Listed below are the Debye temperature and volume per atom of 10 crystals of two elements. All values were obtained from PBEsol calculations in CP2K.

```
crystal	structure	elastic Debye temperature (K)	volume per atom (Å³)
AlN	wurtzite	913	10.6
ZrAl2	cubic Laves	582	17.4
TiNi3	Cu3Au type	543	11.2
ZnO	P4_2/mnm	397	12.5
LaAs	rock salt	286	29.0
RhSn2	fluorite	217	22.4
Ge3Pb	Cm	209	28.1
InSb	zinc blende	193	35.7
CdTe2	Pa-3	159	30.6
AuSn	R-3m	135	23.2
```

The highest Debye temperature in the table is found for AlN, with 913 K. The lowest Debye temperature is that of AuSn, with 135 K. The Debye temperature tends to decrease as the volume per atom increases: crystals whose volume per atom is larger mostly have a lower Debye temperature. Compared with AuSn, LaAs has a larger volume per atom (29.0 Å³ against 23.2 Å³) and nevertheless a higher Debye temperature (286 K against 135 K).